For 8 sheets that contain selenium, I calculated the energy above the bulk and minimum direct gap with r2SCAN+D4 as implemented in VASP. The results are collected in the following table.

```
crystal               form  energy above the bulk (J/m²)  minimum direct gap (eV)
AlSe              4 layers                         0.192                     2.65
InSe              2 layers                         0.204                     1.52
GaSe              3 layers                         0.238                     1.82
Bi2Sb2Te3Se3      2 layers                         0.256                     0.62
Sb2Se3            2 layers                         0.262                     0.54
Sb2TeSe2      single layer                         0.269                     1.20
InSbSe3           2 layers                         0.270                     0.97
Sb2TeSeS          2 layers                         0.334                     0.44
```

There is a general tendency for the energy above the bulk to be lower when the minimum direct gap is larger. For Sb2TeSe2 and Bi2Sb2Te3Se3, the trend is reversed: Sb2TeSe2 has the larger minimum direct gap of the two (1.20 eV and 0.62 eV), but the energy above the bulk of Sb2TeSe2 (0.269 J/m²) is higher than that of Bi2Sb2Te3Se3 (0.256 J/m²). I also find the tendency broken for InSbSe3 and Sb2Se3. Here InSbSe3 has a minimum direct gap of 0.97 eV and Sb2Se3 one of 0.54 eV, so the minimum direct gap of InSbSe3 is larger, but the energy above the bulk of InSbSe3 is higher, at 0.270 J/m² against 0.262 J/m². Separating the 5 crystals that contain antimony from the rest gives mean energies above the bulk of 0.278 J/m² and 0.211 J/m², respectively.